**Values of effective electron mass, minimum direct gap and effective hole mass calculated for crystals that contain yttrium**

We calculated the effective electron mass, minimum direct gap and effective hole mass of 9 crystals that contain yttrium with LDA in VASP and list the results below. Geometries come from a separate, earlier relaxation with PBEsol. The mean atomic mass is independent of the calculations, being determined by the formula.

| crystal | structure | electron mass (mₑ) | mean atomic mass (u) | minimum direct gap (eV) | hole mass (mₑ) |
|---|---|---|---|---|---|
| LuYTa2O8 | C2 | 1.40 | 63 | 4.1 | 1.8 |
| Ba3Y2O6 | I4/mmm | 1.27 | 62 | 2.5 | 1.4 |
| LaYTa2O8 | C2 | 1.30 | 60 | 4.0 | 2.0 |
| Ba3Y2O5F2 | I4/mmm | 0.45 | 59 | 3.6 | 1.1 |
| LaYAl2O6 | I-42m | 0.64 | 38 | 3.6 | 1.1 |
| YScGa2O6 | P2_1/c | 0.38 | 37 | 2.2 | 1.1 |
| YScAg2H8 | I-4 | 0.45 | 30 | 0.8 | 0.4 |
| YScAl2O6 | P-3m1 | 0.43 | 28 | 4.2 | 1.1 |
| YAlAg2H8 | I-4 | 0.32 | 28 | 0.7 | 0.8 |

The minimum direct gap ranges from 0.7 eV for YAlAg2H8 to 4.2 eV for YScAl2O6. Ordered by minimum direct gap, the crystals fall roughly into the same order of effective hole mass. One departure from this trend concerns YScAl2O6 and Ba3Y2O6. Although the minimum direct gap of YScAl2O6 is larger (4.2 eV versus 2.5 eV), its effective hole mass is smaller (1.1 mₑ versus 1.4 mₑ).